Density, mean nearest-neighbour distance and formation energy in crystals that contain carbon

This table gives calculated values of the density, mean nearest-neighbour distance and formation energy for 13 crystals that contain carbon. The calculations were carried out with PBE in VASP. Unlike the other columns, the mean atomic mass is not calculated but is fixed by the chemical formula.

\begin{tabular}{lrrrr}
\hline
crystal & density (g/cm³) & mean atomic mass (u) & mean nearest-neighbour distance (Å) & formation energy (eV/atom) \\
\hline
ZrSi5SnC5 (P3) & 4.45 & 34.20 & 2.01 & 0.29 \\
NbSiC2 (Pm) & 4.86 & 36.25 & 1.95 & 0.08 \\
Ti6AlInC2 (P4/mmm) & 5.03 & 45.30 & 2.27 & -0.60 \\
TaV3C4 (P-6m2) & 6.97 & 47.73 & 2.02 & -0.38 \\
TiMoC (I-4m2) & 6.63 & 51.94 & 2.05 & -0.43 \\
Zr3Mo3CN5 (P3m1) & 7.94 & 53.63 & 2.21 & -0.85 \\
Ge3C (P-6m2) & 5.29 & 57.48 & 2.13 & 0.58 \\
HfSn5C6 (P31m) & 7.11 & 70.34 & 2.19 & 0.59 \\
TiTa4WC6 (P3m1) & 12.99 & 85.63 & 2.21 & -0.56 \\
Hf2Ta3MoC6 (Cm) & 12.87 & 88.99 & 2.23 & -0.65 \\
HfC (P3m1) & 9.68 & 95.25 & 1.93 & -0.01 \\
WMoC (P2\_1/c) & 12.83 & 97.27 & 2.11 & -0.14 \\
GePb2C (P6\_3mc) & 7.98 & 124.76 & 2.46 & 1.01 \\
\hline
\end{tabular}

The density and the mean atomic mass tend to rise together: most crystals with a higher density also have a higher mean atomic mass. A case that does not fit is that of TiTa4WC6 and GePb2C. The density is 12.99 g/cm³ for TiTa4WC6 and 7.98 g/cm³ for GePb2C, and the mean atomic mass is 85.63 u and 124.76 u, so the crystal with the higher density here has the lower mean atomic mass. Density depends on both atomic mass and volume per atom. For GePb2C, the volume per atom of 25.953 Å³, compared with 10.945 Å³ for TiTa4WC6, more than offsets its heavier atoms, so GePb2C is the less dense crystal. TaV3C4 and Ge3C also do not follow the tendency. Of the two, TaV3C4 has the higher density, 6.97 g/cm³ against 5.29 g/cm³. Its mean atomic mass, however, is lower, at 47.73 u against 57.48 u for Ge3C. Although its atoms are heavier, Ge3C is the less dense of the two because they take up more room, with a volume per atom of 18.028 Å³ compared with 11.371 Å³ for TaV3C4. The values of density span the interval between ZrSi5SnC5, at 4.45 g/cm³, and TiTa4WC6, at 12.99 g/cm³. A similar density does not guarantee a similar mean atomic mass. For Zr3Mo3CN5 the two values are 7.94 g/cm³ and 53.63 u, and for GePb2C they are 7.98 g/cm³ and 124.76 u.